**Elastic constant C44, bulk modulus and shear modulus of crystals of two elements**

The following table gives elastic constant C44, bulk modulus and shear modulus for 12 crystals of two elements, as calculated by UPET 0.3.1 at the PET-OMat-S level.

| crystal | structure | C44 (GPa) | bulk modulus (GPa) | shear modulus (GPa) |
|---|---|---|---|---|
| Fe2Ir7 | P-31m | 147.2 | 121.2 | 170.8 |
| Ni8W | I4/mmm | 131.3 | 214.1 | 92.8 |
| ZrSe | NiAs type | 118.3 | 122.3 | 85.8 |
| Al3W2 | I4/mmm | 89.5 | 152.9 | 60.3 |
| Ta6V7 | R-3m | 52.5 | 182.2 | 52.7 |
| ScRu | CsCl type | 37.1 | 136.9 | 44.4 |
| CdO | rock salt | 44.8 | 122.7 | 42.6 |
| GaFe3 | Fm-3m | 123.6 | 104.2 | 38.1 |
| SiSn2 | P3m1 | 24.0 | 44.0 | 26.6 |
| La2Ge | P6_3/mmc | 27.8 | 49.7 | 18.1 |
| LiMg2 | P-3m1 | 13.9 | 25.7 | 15.5 |
| Hg2Pt | antifluorite | 16.2 | 83.0 | 15.3 |

Of all entries, Fe2Ir7 has the highest elastic constant C44, at 147.2 GPa, and LiMg2 the lowest, at 13.9 GPa. In most cases, the higher the elastic constant C44, the higher the shear modulus. GaFe3 departs from the tendency relative to Ta6V7: elastic constant C44 123.6 GPa against 52.5 GPa, shear modulus 38.1 GPa against 52.7 GPa. Its shear modulus is thus lower although its elastic constant C44 is higher.